This table gives formation energy and mean nearest-neighbour distance for 17 crystals that contain germanium. They were computed in SevenNet 0.13.0 at the SevenNet-0 level.

```
crystal	structure	formation energy (eV/atom)	mean nearest-neighbour distance (Å)
HfGeO4	P-3m1	-2.43	1.815
SiGeO4	P321	-2.23	1.672
SiGeO4	C2/m	-2.06	1.816
Zn5GeO6	P3m1	-1.35	2.005
PdIrSiGe	Pm	-0.55	2.444
MgGeSe3	R-3	-0.51	2.598
TiVSi2Ge2	C2	-0.41	2.563
Ni6Pd2SiGe7	Pm	-0.36	2.387
Mn2Al2SiGe	P4mm	-0.29	2.454
GeSnSb4Se8	Cm	-0.23	2.676
HfVGe2	P4/mmm	-0.18	2.622
CrGe	P2_13	-0.08	2.424
Si2Ge	C2/m	-0.01	2.384
HfSi5Ge2C4	P3m1	0.06	1.989
Si4Ge6SnPb	Cm	0.08	2.483
Si5Ge2C5	Cm	0.40	1.841
Ge3C2	Imm2	0.47	2.039
```

No clear connection between the mean nearest-neighbour distance and the formation energy appears in these data. The 4 crystals that contain oxygen have a mean formation energy of -2.02 eV/atom, the others one of -0.12 eV/atom.

At 0.47 eV/atom, the formation energy of Ge3C2 is the highest in the table. The lowest is that of HfGeO4, at -2.43 eV/atom. SiGeO4 (C2/m) and Si5Ge2C5 have nearly the same mean nearest-neighbour distance, 1.816 Å and 1.841 Å, but clearly different formation energies, -2.06 eV/atom and 0.40 eV/atom.